Values of maximum zone-centre phonon frequency without LO shift and density for a set of crystals of space group R3

What follows are the calculated maximum zone-centre phonon frequency without LO shift and density of 10 crystals of space group R3. The method was MACE-MPA-0+D3(BJ), and the program was MACE 0.3.16. The mean atomic mass is not a calculated result. It follows directly from the formula.

```
crystal     max. phonon at Γ, no LO shift (cm⁻¹)  density (g/cm³)  mean atomic mass (u)
CsCdAs3O6                                    784            4.200                  51.5
Li2TiTeO6                                    784            4.722                  28.5
BaCe2SnO6                                    662            6.137                  63.2
HfZn2GeO6                                    657            7.309                  47.8
ScGaIn2O6                                    615            6.164                  44.0
LaGaIn2O6                                    609            6.918                  53.4
YGaIn2O6                                     602            6.432                  48.4
HfCdCl6                                      312            3.872                  63.0
NaLiNb2Se6                                   285            5.040                  69.0
SnPbI6                                       150            5.433                 135.9
```

Now compare mean atomic mass and maximum zone-centre phonon frequency without LO shift. Crystals with a higher mean atomic mass mostly have a lower maximum zone-centre phonon frequency without LO shift. This is a tendency, not a strict rule. Not every pair follows the trend. For BaCe2SnO6 the mean atomic mass is 63.2 u and the maximum zone-centre phonon frequency without LO shift is 662 cm⁻¹. For YGaIn2O6 they are 48.4 u and 602 cm⁻¹. So BaCe2SnO6 has the higher mean atomic mass, but its maximum zone-centre phonon frequency without LO shift is higher. Compare two groups. Group one: the 7 crystals that contain oxygen, with a mean maximum zone-centre phonon frequency without LO shift of 673 cm⁻¹. Group two: the rest, with 249 cm⁻¹. Here is a series: ScGaIn2O6 615 cm⁻¹, YGaIn2O6 602 cm⁻¹, LaGaIn2O6 609 cm⁻¹. Going down the group, the maximum zone-centre phonon frequency without LO shift goes up at some steps and down at others. A similar mean atomic mass does not mean a similar maximum zone-centre phonon frequency without LO shift. BaCe2SnO6 and HfCdCl6 show this. The mean atomic mass is 63.2 u against 63.0 u, but the maximum zone-centre phonon frequency without LO shift is 662 cm⁻¹ against 312 cm⁻¹.